Table of longitudinal speed of sound and density for crystals of space group Pm-3m that contain nitrogen

The 12 crystals of space group Pm-3m that contain nitrogen in the table below were calculated with MACE-MPA-0 in MACE 0.3.16, and for each we give the longitudinal speed of sound and density.

```
crystal,longitudinal speed of sound (km/s),density (g/cm³)
Sc3AlN4,10.1,4.16
Ca3BiN,4.7,4.78
Ti3CrN4,8.3,5.67
La3ScN,3.9,5.73
Y3InN,5.3,5.80
Cr4CN3,7.3,6.63
HfTi3N4,7.7,7.69
Cr3InN,5.2,7.79
Nb3InN4,6.8,8.08
Fe3PdN,5.3,8.47
HfIn3N4,5.2,9.31
Hf3TiN4,6.3,11.81
```

We find no clear relation between the longitudinal speed of sound and the density in this table. Y3InN (5.3 km/s) and HfIn3N4 (5.2 km/s) match closely in longitudinal speed of sound. Their density, however, is 5.80 g/cm³ and 9.31 g/cm³, respectively.